This section collects mean nearest-neighbour distance, band gap and surface energy for 11 films that contain indium. All values are my own LDA results from SIESTA.

| crystal | crystal structure | film | mean nearest-neighbour distance (Å) | band gap (eV) | surface energy (J/m²) |
|---|---|---|---|---|---|
| InAg3(111) | Cu3Au type | 4.8 Å | 2.9003 | 0.0 | 1.02 |
| InAgAu(11-20) | R3m | 4.7 Å | 2.7597 | 0.0 | 1.17 |
| InNiAg(100) | I4mm | 4.7 Å | 2.5794 | 0.0 | 1.73 |
| InAg(11-20) | WC type | 4.8 Å | 2.7773 | 0.0 | 0.94 |
| InN(110) | zinc blende | 10.6 Å | 2.1145 | 0.5 | 1.64 |
| Sc5InN6(100) | C2/m | 6.8 Å | 2.1915 | 0.7 | 1.62 |
| InCuTe2(110) | I-42d | 8.7 Å | 2.5777 | 0.8 | 0.50 |
| GaInSb2(11-20) | P3m1 | 11.1 Å | 2.6723 | 0.8 | 0.50 |
| InP(10-10) | wurtzite | 10.9 Å | 2.5015 | 1.1 | 0.70 |
| In2O3(0001) | R-3c | 7.3 Å | 2.0625 | 1.7 | 1.37 |
| NbInO4(001) | P2/c | 10.3 Å | 1.9291 | 2.5 | 1.59 |

- Among the 4 entries that contain silver, the band gap averages 0.0 eV. The remaining crystals average 1.2 eV.
- I see a general tendency for the mean nearest-neighbour distance to decrease as the band gap increases.
- InCuTe2(110) goes against this. Its band gap is larger than that of InN(110) (0.8 eV against 0.5 eV), yet its mean nearest-neighbour distance is larger (2.5777 Å against 2.1145 Å).